Table of band gaps for crystals that contain zinc

For 13 crystals that contain zinc, band gaps were calculated with revPBE in GPAW 26.7.0 and are given in the table. The crystal structures had been relaxed with PBE beforehand. The mean atomic mass needed no calculation beyond the formula.

```
crystal     structure  band gap (eV)  mean atomic mass (u)
Y2ZnSe4        spinel          0.326                 79.87
ZnS            P6_3mc          2.132                 48.72
ZnSiO3            R32          3.097                 28.29
ZnHg2SeS2        P3m1          0.000                101.61
Mg3ZnTe4        P-43m          1.870                 81.09
ZnCd2TeSeS       Pmm2          0.560                 88.14
ZnBe3O4         I-42m          4.338                 19.55
ZnPbSeS          Pmm2          0.172                 95.90
Zn2SO4           P2/c          2.507                 32.40
Zn2CdO3          P3m1          0.151                 48.53
ZnPt           P4/mmm          0.000                130.23
ZnCu        CsCl type          0.000                 64.46
ZnSiBi2           R3m          0.000                127.86
```

Although ZnS and Zn2CdO3 were close in mean atomic mass (48.72 u, 48.53 u), their band gap was not: 2.132 eV for ZnS, 0.151 eV for Zn2CdO3. Where the mean atomic mass was higher, the band gap was mostly smaller. Against this tendency, Mg3ZnTe4 had a higher mean atomic mass than Zn2CdO3 (81.09 u and 48.53 u) but a larger band gap (1.870 eV and 0.151 eV). Another exception was found for ZnPbSeS and ZnCu. The mean atomic mass of ZnPbSeS was higher (95.90 u against 64.46 u for ZnCu), but its band gap of 0.172 eV was larger than the 0.000 eV of ZnCu. The 4 crystals that contain oxygen had a mean band gap of 2.523 eV, the others one of 0.562 eV.

Whether every crystal listed here can actually be made was not established by these calculations. Some are known only as calculated structures.